**Volume per atom, density and formation energy of crystals of four elements**

The table below contains 10 crystals of four elements. For each of them it gives the volume per atom, density and formation energy, which were calculated with SevenNet-l3i5 using SevenNet 0.13.0.

\begin{tabular}{lrrr}
\hline
crystal & volume per atom (Å³) & density (g/cm³) & formation energy (eV/atom) \\
\hline
LaHfNO2 (Imma) & 14.02 & 8.610 & -2.829 \\
CeCu2SiGe (I4mm) & 16.92 & 7.220 & -0.539 \\
CaSn2PbO6 (Fm-3m) & 13.75 & 7.014 & -1.702 \\
CsZr2BiO6 (P4/mmm) & 15.02 & 6.858 & -2.399 \\
Ba2TiSnO6 (P4mm) & 14.06 & 6.346 & -2.647 \\
Ba2LaNbO6 (C2/m) & 16.67 & 6.000 & -2.982 \\
Nb2Ag2Se3O3 (R3) & 19.04 & 5.986 & -1.070 \\
ScGaInN3 (Cm) & 14.07 & 5.340 & -0.655 \\
LaScNb2O8 (I-4) & 12.93 & 5.327 & -2.987 \\
AlAgTeS (P1) & 26.28 & 4.653 & -0.533 \\
\hline
\end{tabular}

The highest formation energy in the table belongs to AlAgTeS, at −0.533 eV/atom. The lowest belongs to LaScNb2O8, at −2.987 eV/atom. There is a tendency, with some exceptions, for the volume per atom to be larger in crystals where the formation energy is higher. Compare CaSn2PbO6 with Ba2LaNbO6. Although CaSn2PbO6 has the higher formation energy (−1.702 eV/atom, against −2.982 eV/atom for Ba2LaNbO6), its volume per atom of 13.75 Å³ is smaller than the 16.67 Å³ of Ba2LaNbO6. Among the crystals, 7 contain oxygen. Their mean formation energy is −2.374 eV/atom, compared with −0.576 eV/atom for the others. The formation energy hardly separates CeCu2SiGe (−0.539 eV/atom) from AlAgTeS (−0.533 eV/atom), whereas the volume per atom does: 16.92 Å³ for CeCu2SiGe and 26.28 Å³ for AlAgTeS.